Computed density and volume per atom for crystals of two elements

We calculate the density and volume per atom of 8 crystals of two elements with EAM, using LAMMPS, and collect the results in the table below. Unlike the other columns, the mean atomic mass comes directly from the formula rather than from the calculations.

```
crystal,mean atomic mass (u),density (g/cm³),volume per atom (Å³)
FeNi5 (P-3m1),58,8.8,11.00
Co3Mo (P6_3/mmc),68,9.3,12.21
Co3Au (Cu3Au type),93,12.3,12.61
Al2Ni (P2_1/m),38,4.7,13.34
Cu3Ag (I4/mmm),75,9.2,13.52
CoW5 (Cmmm),163,17.5,15.43
W7Mo (P-4m2),173,17.3,16.61
Ag2Au (C2/c),138,13.6,16.78
```

The mean atomic mass mostly increases along with the volume per atom: a larger volume per atom usually comes with a higher mean atomic mass. Compared with Co3Mo, Al2Ni has a larger volume per atom (13.34 Å³ against 12.21 Å³) but a lower mean atomic mass (38 u against 68 u), contrary to the trend. With 16.78 Å³, Ag2Au tops the table in volume per atom, and FeNi5 comes last with 11.00 Å³.